Calculated mean nearest-neighbour distance and surface energy of films with (100) faces

Calculated values of the mean nearest-neighbour distance and surface energy are reported here for 8 films with (100) faces. All calculations used SevenNet-0 as implemented in SevenNet.

| crystal | crystal structure | film | mean nearest-neighbour distance (Å) | surface energy (J/m²) |
|---|---|---|---|---|
| GaInO3(100) | C2/m | 12.9 Å | 1.93 | 0.373 |
| Al3AsP2(100) | Imm2 | 3.9 Å | 2.33 | 0.600 |
| Nb2O5(100) | C2/m | 12.9 Å | 1.88 | 0.626 |
| ScInO3(100) | C2/m | 5.8 Å | 2.08 | 0.762 |
| KLaHf2O6(100) | I-42m | 8.5 Å | 2.13 | 1.043 |
| Zr5HfAgAu2(100) | Fmm2 | 6.9 Å | 2.99 | 1.373 |
| Ta2NbAl9(100) | C2/m | 4.2 Å | 2.71 | 1.797 |
| Ti3Al2Ga(100) | C2/m | 12.6 Å | 2.76 | 1.854 |

Crystals with a higher surface energy tend to have a larger mean nearest-neighbour distance as well. The tendency does not hold for ScInO3(100) and Al3AsP2(100). Although ScInO3(100) has a higher surface energy (0.762 J/m², against 0.600 J/m² for Al3AsP2(100)), its mean nearest-neighbour distance of 2.08 Å is smaller than the 2.33 Å of Al3AsP2(100). The surface energy ranges from 0.373 J/m² for GaInO3(100) to 1.854 J/m² for Ti3Al2Ga(100).